# Calculated values of work function and surface energy across films with (010) faces

For 12 films with (010) faces, the work function and surface energy were calculated with PBE using VASP, and the results are collected in the table below.

```
crystal         crystal structure    film  work function (eV)  surface energy (J/m²)
NbAs2(010)                   C2/m   3.4 Å               5.019                   1.14
CoNiB2(010)                  Amm2   8.8 Å               4.924                   2.70
CoNi3Pd2(010)                Amm2   7.5 Å               4.871                   1.81
TiRe(010)                    Cmmm   4.6 Å               4.703                   2.57
PtGe(010)                    Pnma   5.6 Å               4.672                   1.10
NiSb2(010)                   Pnnm   9.5 Å               4.535                   0.72
Rb2Pd3Se4(010)               Fddd  11.3 Å               4.124                   0.64
HfTiSi2(010)               Pmc2_1   5.1 Å               4.115                   2.32
Hf2TaNbC4(010)               C2/m   6.4 Å               3.702                   3.34
SrZn2Si2(010)                Imm2   8.9 Å               3.483                   0.61
HfTi3N4(010)                 C2/m   4.6 Å               3.291                   2.80
Zr2HfN3(010)                 Pmmn   9.2 Å               2.152                   1.45
```

Within this set, knowing the work function of a crystal says little about its surface energy. The 4 crystals that contain hafnium have a mean surface energy of 2.48 J/m², compared with 1.41 J/m² for the rest.